## Table of density, formation energy and volume per atom for crystals of three elements

We calculated the density, formation energy and volume per atom of 9 crystals of three elements with LDA, using SIESTA, and list them in the following table. The listed mean atomic mass derives from composition alone, not from the calculations.

| crystal | structure | density (g/cm³) | formation energy (eV/atom) | mean atomic mass (u) | volume per atom (Å³) |
|---|---|---|---|---|---|
| Pb2Bi2Te5 | P-3m1 | 8.12 | -0.2391 | 163.37 | 33.42 |
| HfPtSe4 | P2/m | 8.80 | -0.7828 | 114.91 | 21.68 |
| ReMo3Se8 | Pmm2 | 7.90 | -0.5788 | 92.15 | 19.37 |
| Mn2ZnAu | P4/mmm | 11.27 | 0.1868 | 93.06 | 13.71 |
| NiRuSi4 | C2/m | 5.58 | -0.4515 | 45.35 | 13.50 |
| Sc2InN3 | P2_1/m | 5.98 | -1.7563 | 41.13 | 11.41 |
| NbWO4 | Cmmm | 8.48 | -2.6566 | 56.79 | 11.12 |
| TiNbC2 | P4/mmm | 6.59 | -0.8578 | 41.20 | 10.38 |
| HfTi3H8 | I4/mmm | 6.31 | -0.7814 | 27.51 | 7.24 |

Crystals with a larger volume per atom tend to have a higher mean atomic mass as well. Compared with Mn2ZnAu, ReMo3Se8 has a larger volume per atom (19.37 Å³ versus 13.71 Å³) and yet a lower mean atomic mass (92.15 u versus 93.06 u). Of all entries, Pb2Bi2Te5 has the largest volume per atom, at 33.42 Å³, and HfTi3H8 the smallest volume per atom, at 7.24 Å³.